# Results for crystals of four elements: Poisson's ratio, elastic constant C13 and elastic constant C33

Entries: 9 crystals of four elements. Columns: Poisson's ratio, elastic constant C13 and elastic constant C33, as calculated with MACE-MPA-0+D3(BJ) in MACE.

| crystal | structure | Poisson's ratio | C13 (GPa) | C33 (GPa) |
|---|---|---|---|---|
| ScAl2GaN4 | P4mm | 0.24 | 160.5 | 336.4 |
| Ba2TiPbO6 | P4/mmm | 0.26 | 85.6 | 239.8 |
| Mg2Pb3SeS4 | R3m | 0.29 | 47.8 | 101.5 |
| MgZnGe2O6 | R3 | 0.30 | 85.2 | 265.8 |
| YAlGa2O6 | R3 | 0.30 | 94.4 | 232.6 |
| Zn2Be3Cd2S7 | R3m | 0.33 | 50.5 | 172.5 |
| ScZnInO4 | R3m | 0.34 | 83.7 | 201.8 |
| Mg3Zn2CdTe6 | P3m1 | 0.36 | 30.3 | 76.1 |
| Cu2HgSiSe4 | I-4 | 0.37 | 57.8 | 76.0 |

The Poisson's ratio tends to fall as the elastic constant C33 rises, with some exceptions. ScZnInO4 and Mg2Pb3SeS4 run against this: ScZnInO4 has the higher elastic constant C33 (201.8 GPa against 101.5 GPa), yet its Poisson's ratio is higher, 0.34 against 0.29.

The Poisson's ratio ranges from 0.24 for ScAl2GaN4 to 0.37 for Cu2HgSiSe4. Crystals that contain zinc, 4 in all, show a mean Poisson's ratio of 0.33. For the others the mean is 0.29.

These calculations do not show whether all of these crystals can be made, and some exist only on paper.